# Crystals that contain zirconium and their calculated density and mean nearest-neighbour distance

We computed the density and mean nearest-neighbour distance of 8 crystals that contain zirconium with PBEsol in Quantum ESPRESSO. The values are listed below. The mean atomic mass is given for reference. It depends only on the formula and was not computed.

| crystal | structure | density (g/cm³) | mean nearest-neighbour distance (Å) | mean atomic mass (u) |
|---|---|---|---|---|
| ZrB12 | Fm-3m | 3.67 | 1.758 | 17 |
| ZrHfAlPd | F-43m | 9.39 | 2.850 | 101 |
| ZrHfN | P-42_1m | 10.20 | 2.222 | 95 |
| Zr2TaSi3C6 | P3m1 | 5.64 | 1.976 | 43 |
| ZrTi2WO8 | Pmmm | 6.14 | 1.982 | 42 |
| Sr3Zr2Nb2O12 | R-3m | 5.18 | 2.131 | 43 |
| ZrSn2Pb3O9 | Amm2 | 8.64 | 2.102 | 73 |
| ZrVWC2 | R3m | 9.71 | 2.123 | 70 |

Looking down the table, one sees that the density mostly follows the mean atomic mass: crystals with a higher mean atomic mass usually have a higher density. The trend does not hold for Sr3Zr2Nb2O12 and ZrTi2WO8. Although Sr3Zr2Nb2O12 has the higher mean atomic mass of the two (43 u against 42 u), its density is lower than that of ZrTi2WO8 (5.18 g/cm³ against 6.14 g/cm³). The atoms of Sr3Zr2Nb2O12 are heavier on average, yet it is less dense than ZrTi2WO8. They occupy more space (13.9 Å³ against 11.2 Å³ per atom), and density is mean atomic mass over volume per atom. Of all entries, ZrHfN shows the highest density, at 10.20 g/cm³, while ZrB12 shows the lowest density, at 3.67 g/cm³.